Below are the ionisation energy, minimum direct gap and electron affinity of 13 films that contain sulfur, each calculated with PBE+D3(BJ) using CP2K. Structures had been relaxed with PBEsol prior to these runs.

```
crystal         crystal structure    film  ionisation energy (eV)  minimum direct gap (eV)  electron affinity (eV)
Zn2SeS(010)                Pmc2_1   6.7 Å                    5.61                    1.919                   3.687
In2S3(0001)                  R-3c   5.9 Å                    5.99                    1.406                   4.605
CdZnS2(11-20)                 R3m   7.9 Å                    6.04                    2.055                   3.982
CuSbS2(100)                  Pnma  12.0 Å                    5.02                    0.430                   4.743
CdPbS2(10-10)                R-3m   6.9 Å                    5.41                    1.358                   4.211
LiGaS2(100)                Pna2_1  16.4 Å                    6.09                    2.434                   3.656
ZnSiCS(11-20)                 R3m   6.6 Å                    4.87                    1.366                   3.754
AgBi2S3Br(010)             P2_1/m   8.0 Å                    5.24                    0.860                   4.375
Zn3HgS4(11-20)               P3m1   9.6 Å                    5.79                    1.721                   4.072
GaCu2BS4(100)                 I-4   5.1 Å                    5.61                    1.298                   4.681
MgS(110)                rock salt   7.3 Å                    5.43                    1.660                   3.772
Hg2SeS(11-20)                P3m1   6.4 Å                    5.61                    1.290                   4.335
AgGaS2(110)                 I-42d   6.0 Å                    6.03                    1.896                   4.138
```

On the whole, a larger electron affinity mostly comes with a smaller minimum direct gap here. AgGaS2(110) and ZnSiCS(11-20) do not fit the tendency. With 4.138 eV against 3.754 eV, AgGaS2(110) has the larger electron affinity, while its minimum direct gap of 1.896 eV is larger than the 1.366 eV of ZnSiCS(11-20). Likewise, In2S3(0001) and CdPbS2(10-10) do not follow the pattern. The larger electron affinity belongs to In2S3(0001) (4.605 eV vs. 4.211 eV for CdPbS2(10-10)), while the minimum direct gap of In2S3(0001), 1.406 eV, is larger than that of CdPbS2(10-10), 1.358 eV. The 3 crystals that contain gallium have a mean minimum direct gap of 1.876 eV. The others average 1.407 eV. For minimum direct gap, the range runs from 0.430 eV for CuSbS2(100) up to 2.434 eV for LiGaS2(100).